For 14 germanium vacancies, the outward shift of the neighbours and maximum shift of a host atom given below were calculated with PBEsol using GPAW.

| crystal | crystal structure | defect | mean outward shift of neighbours (Å) | max. shift of a host atom (Å) |
|---|---|---|---|---|
| SiGe | R3m | Ge vacancy (site 2 of 5), cell of 29 atoms | -0.61 | 2.253 |
| GeO2 | P4_12_12 | Ge vacancy, cell of 23 atoms | -0.41 | 0.748 |
| SiGe2Pb | P-4m2 | Ge vacancy, cell of 31 atoms | -0.41 | 0.674 |
| Ge3C | P6_3mc | Ge vacancy (next to 1 C), cell of 31 atoms | 0.06 | 0.527 |
| Si4Ge3C | R3m | Ge vacancy (site 2 of 3), cell of 31 atoms | -0.28 | 0.454 |
| SiGe4 | C2/m | Ge vacancy (site 4 of 4), cell of 29 atoms | -0.37 | 0.453 |
| SiGe3 | P-6m2 | Ge vacancy (site 1 of 3), cell of 31 atoms | -0.30 | 0.314 |
| Si2GeO6 | C2 | Ge vacancy, cell of 35 atoms | -0.17 | 0.314 |
| Si5Ge3 | Pmm2 | Ge vacancy (site 1 of 2), +1.5% biaxial strain in the (001) plane, cell of 31 atoms | -0.25 | 0.286 |
| SiGe3N4O2 | P1 | Ge vacancy (site 1 of 3), cell of 29 atoms | 0.06 | 0.214 |
| Ge2SiN4 | P2_1/m | Ge vacancy (site 2 of 2), cell of 27 atoms | 0.02 | 0.198 |
| Ge3SnO8 | Cmmm | Ge vacancy (site 1 of 2), cell of 23 atoms | 0.10 | 0.175 |
| SiGeO4 | Cmmm | Ge vacancy, −2.25% biaxial strain in the (001) plane, cell of 23 atoms | 0.05 | 0.108 |
| GeS | R3m | Ge vacancy, cell of 31 atoms | 0.03 | 0.107 |

The outward shift of the neighbours and the maximum shift of a host atom tend to move in opposite directions: a larger outward shift of the neighbours usually means a smaller maximum shift of a host atom. The tendency does not hold for the Ge vacancy in Ge3C and the Ge vacancy in Si5Ge3. Although the Ge vacancy in Ge3C has the larger outward shift of the neighbours, 0.06 Å compared with -0.25 Å, its maximum shift of a host atom of 0.527 Å is larger than the 0.286 Å of the Ge vacancy in Si5Ge3. Another exception is the Ge vacancy in SiGe3N4O2 compared with the Ge vacancy in GeS. Although the Ge vacancy in SiGe3N4O2 has the larger outward shift of the neighbours, 0.06 Å against 0.03 Å for the Ge vacancy in GeS, it has a larger maximum shift of a host atom: 0.214 Å against 0.107 Å.